# Calculated Young's modulus and transverse speed of sound of crystals that contain ruthenium

In this round I calculated Young's modulus and transverse speed of sound for 11 crystals that contain ruthenium using MACE 0.3.16 with MACE-MPA-0, and I list the values here.

```
crystal        structure  Young's modulus (GPa)  transverse speed of sound (km/s)
BaCuRuAs2          I-4m2                  69.46                               2.0
RuGe2               Cmce                  98.04                               2.1
AlRuBi2O6            R-3                 123.85                               2.3
Ni2PtRuSi2Ge2         P1                 154.79                               2.5
NiCu2Ru              R3m                 191.64                               2.7
AlCoCuRu           F-43m                 182.55                               2.9
Ba3Ru2SnO9         P-3m1                 166.84                               3.0
IrRuSi2           Pmn2_1                 309.01                               3.4
NiRu2             I4/mmm                 334.51                               3.4
Ba2TiRuO6          Fm-3m                 218.73                               3.6
NiRu2             P4/nmm                 378.17                               3.7
```

I find the highest Young's modulus for NiRu2 (P4/nmm), at 378.17 GPa, and the lowest Young's modulus for BaCuRuAs2, at 69.46 GPa. As far as I can see, the Young's modulus tends to follow the transverse speed of sound: where the transverse speed of sound is higher, the Young's modulus is usually higher too. I note an exception in Ba3Ru2SnO9 compared with NiCu2Ru: its transverse speed of sound is higher (3.0 km/s versus 2.7 km/s), while its Young's modulus is lower (166.84 GPa versus 191.64 GPa). Averaged over the 4 crystals that contain nickel, the Young's modulus is 264.78 GPa. For the rest it is 166.93 GPa.